**Elastic constant C44 and minimum optical phonon frequency for a set of crystals that contain zirconium**

Below are the elastic constant C44 and minimum optical phonon frequency of 10 crystals that contain zirconium. All values come from SevenNet-0 calculations run in SevenNet.

```
crystal	structure	C44 (GPa)	min. optical phonon at Γ (cm⁻¹)
Zr3Mo2	R-3m	13.03	82
Zr10Al3As3	P-62m	24.67	53
ZrMoN2	P-6m2	30.56	128
ZrPbN2	R-3m	31.51	-132
ZrVN2	P4/mmm	44.25	-140
Sc2Zr2O7	Fd-3m	51.51	-177
ZrMoCN	R3m	58.80	101
Ba2ZrTaO6	P4/mmm	63.19	75
ZrNb3N4	P-6m2	128.21	100
Zr2GeO6	P-3m1	151.24	-167
```

For minimum optical phonon frequency, the range runs from -177 cm⁻¹ for Sc2Zr2O7 up to 128 cm⁻¹ for ZrMoN2. Across these crystals, elastic constant C44 does not follow minimum optical phonon frequency in any obvious way. With almost equal minimum optical phonon frequencies, 101 cm⁻¹ for ZrMoCN and 100 cm⁻¹ for ZrNb3N4, the two still differ in elastic constant C44: 58.80 GPa against 128.21 GPa. Of the crystals listed, 3 contain molybdenum. Their mean minimum optical phonon frequency is 104 cm⁻¹, while the remaining ones average -55 cm⁻¹.

As a reminder for reading the phonon table: a negative entry marks an imaginary frequency, which shows that the structure is not stable in this form.